### A table of change in volume per atom and substitution energy for iron-doped crystals that contain gallium

For this exercise we take 16 iron-doped crystals that contain gallium and tabulate their change in volume per atom and substitution energy, values that were calculated with PET-OMat-S using UPET 0.3.1.

| crystal | crystal structure | defect | change in volume (%) | substitution energy (eV) |
|---|---|---|---|---|
| Al2Ga2InAs5 | Imm2 | Fe-doped, cell of 30 atoms | −0.6 | 1.76 |
| GaAl3N4 | P3m1 | Fe-doped, cell of 32 atoms | 0.3 | 2.26 |
| AlGa2SbAs2 | P3m1 | Fe-doped, cell of 24 atoms | −1.1 | 1.63 |
| YGa5Co | P4/mmm | Fe-doped, cell of 28 atoms | 0.1 | 0.37 |
| GaIn3As4 | R3m | Fe-doped, cell of 32 atoms | −0.8 | 1.72 |
| Al6Ga | R-3m | Fe-doped, cell of 28 atoms | −2.5 | −0.21 |
| AlGa5Sb3As3 | R3 | Fe-doped, cell of 24 atoms | −0.9 | 1.72 |
| AlGaAsN | R3m | Fe-doped, cell of 28 atoms | −4.2 | −0.53 |
| AlGa5As5P | Pm | Fe-doped, cell of 24 atoms | −0.9 | 1.72 |
| GaIn2SbP2 | P3m1 | Fe-doped, cell of 24 atoms | −1.8 | 1.21 |
| GaAs | wurtzite | Fe-doped, cell of 36 atoms | −0.5 | 1.73 |
| Al3Ga2InN6 | P1 | Fe-doped, cell of 36 atoms | 0.7 | 4.02 |
| AlGa2As3 | Imm2 | Fe-doped, cell of 30 atoms | −0.5 | 1.81 |
| AlGaPN | P3m1 | Fe-doped, cell of 36 atoms | −0.6 | 1.45 |
| AlGa5As6 | P3m1 | Fe-doped, cell of 36 atoms | −0.4 | 1.79 |
| Ga2InN3 | P6_3mc | Fe-doped, cell of 36 atoms | 0.2 | 2.15 |

There is a general tendency for the substitution energy to be higher in crystals whose change in volume per atom is larger, even if not every pair follows it. Fe-doped YGa5Co and Fe-doped GaIn3As4 go against this tendency. Fe-doped YGa5Co has the larger change in volume per atom (0.1 % against −0.8 %), yet its substitution energy is lower: 0.37 eV against 1.72 eV. The substitution energy is highest for Fe-doped Al3Ga2InN6, at 4.02 eV, and lowest for Fe-doped AlGaAsN, at −0.53 eV.